# Table of shear modulus, longitudinal speed of sound and Poisson's ratio for crystals that contain aluminium

Here we collect 11 crystals that contain aluminium and list their shear modulus, longitudinal speed of sound and Poisson's ratio. All values were calculated with r2SCAN+D4, using the unnamed plane-wave code.

```
crystal              shear modulus (GPa)  longitudinal speed of sound (km/s)  Poisson's ratio
AlIn3BiAs3 (Amm2)                  25.55                                3.91            0.297
GaAlSb2 (R3m)                      33.79                                4.55            0.250
GaAlSb2 (Pmn2_1)                   33.88                                4.55            0.250
GaAlAs2 (R3m)                      46.55                                5.52            0.247
AlAs (zinc blende)                 45.16                                6.08            0.257
Al2GaInS6 (R3)                     45.60                                6.42            0.301
AlGaS3 (R3c)                       47.93                                6.79            0.302
Zn2AlGa2InO8 (C2/m)                85.97                                7.08            0.302
GaAlP2 (Pmn2_1)                    54.74                                7.10            0.250
Al4AsP3 (Amm2)                     50.04                                7.53            0.262
Al2GaInO6 (R3)                    110.91                                8.08            0.289
```

If we sort the table by longitudinal speed of sound, Al2GaInO6 comes out on top with 8.08 km/s and AlIn3BiAs3 at the bottom with 3.91 km/s. You will see that shear modulus and longitudinal speed of sound tend to rise together: where the shear modulus is higher, the longitudinal speed of sound is mostly higher as well. A counterexample is Zn2AlGa2InO8, which has a higher shear modulus than Al4AsP3 (85.97 GPa against 50.04 GPa) and still a longitudinal speed of sound that is lower (7.08 km/s against 7.53 km/s).